The table gives calculated density of states near the Fermi level and net spin moment per atom for 6 crystals of space group P2_13. The calculations were done in Quantum ESPRESSO at the PBEsol level. We did not need any calculation for the mean atomic mass, because it comes straight from the formula.

| crystal | mean atomic mass (u) | DOS within 0.2 eV of the Fermi level (states/eV per atom) | net moment per atom (μB) |
|---|---|---|---|
| CrGe | 62 | 1.0 | 0.38 |
| FeGe | 64 | 0.8 | 0.51 |
| MnGe | 64 | 0.6 | 0.95 |
| MnGa | 62 | 0.9 | 1.06 |
| MnSn | 87 | 0.6 | 1.11 |
| FePb | 132 | 1.2 | 1.15 |

On average, the density of states near the Fermi level is 0.7 states/eV per atom for the 3 crystals that contain manganese and 1.0 states/eV per atom for the rest. In this table we could not see any clear relation between the net spin moment per atom and the density of states near the Fermi level.